In VASP 6.6.1, we ran PBEsol calculations on 7 point defects in crystals that contain manganese. The table holds the resulting maximum shift of a host atom, gap between filled and empty levels and maximum atomic spin moment.

```
crystal    crystal structure                                       defect  max. shift of a host atom (Å)  gap between filled and empty levels (eV)  max. spin moment of an atom (μB)
Li2MnF4                 Cmmm          Mn-on-Li antisite, cell of 28 atoms                           0.30                                     0.731                              4.54
Li2MnSiO4              I-42m          Si-on-Mn antisite, cell of 32 atoms                           0.35                                     0.359                              4.36
Cs2MnCl4              I4/mmm             O interstitial, cell of 29 atoms                           0.76                                     1.584                              4.33
MnCd4Te5                 I-4  Te vacancy (next to 4 Cd), cell of 29 atoms                           0.85                                     0.778                              4.18
ZrMnF6                 Fm-3m                 Mn vacancy, cell of 31 atoms                           0.12                                     0.000                              3.98
MnNiO3                   R-3                 Ni vacancy, cell of 39 atoms                           0.12                                     0.000                              2.43
Ca6MnN5             P6_3/mcm             F interstitial, cell of 25 atoms                           0.44                                     0.000                              1.67
```

As a tendency, a crystal with a larger gap between filled and empty levels also has a larger maximum atomic spin moment. One exception is the O interstitial in Cs2MnCl4, whose gap between filled and empty levels of 1.584 eV is larger than the 0.731 eV of the Mn-on-Li antisite in Li2MnF4, whilst its maximum atomic spin moment, 4.33 μB, is smaller than 4.54 μB. The Te vacancy in MnCd4Te5 is another exception. Its gap between filled and empty levels of 0.778 eV is larger than the value of 0.359 eV for the Si-on-Mn antisite in Li2MnSiO4, yet its maximum atomic spin moment, 4.18 μB, is smaller than that of the Si-on-Mn antisite in Li2MnSiO4 (4.36 μB). Of all crystals in the table, the Mn-on-Li antisite in Li2MnF4 has the largest maximum atomic spin moment (4.54 μB), and the F interstitial in Ca6MnN5 has the smallest maximum atomic spin moment (1.67 μB).